Consider the following 11 crystals of space group Pm-3m. Their electronic permittivity and Young's modulus were calculated using VASP at the PBEsol level, and the results are given in the table.

| crystal | electronic relative permittivity | Young's modulus (GPa) |
|---|---|---|
| Mg3ZnO4 | 3.7 | 274 |
| NaLi3F4 | 2.0 | 110 |
| Li8Se3S | 4.3 | 68 |
| Li4HCl3 | 3.2 | 61 |
| NaLi3Br4 | 3.4 | 41 |
| Li4I3Br | 4.1 | 38 |
| NaLi3I4 | 4.1 | 32 |
| Cs3LiF4 | 2.3 | 32 |
| RbAg3Br4 | 5.3 | 28 |
| KLi3I4 | 3.8 | 26 |
| Rb4IF3 | 2.2 | 23 |

Setting the Young's modulus against the electronic permittivity, we find no consistent pattern in these crystals. No crystal in the table exceeds the Young's modulus of Mg3ZnO4, which is 274 GPa, and none falls below that of Rb4IF3, which is 23 GPa.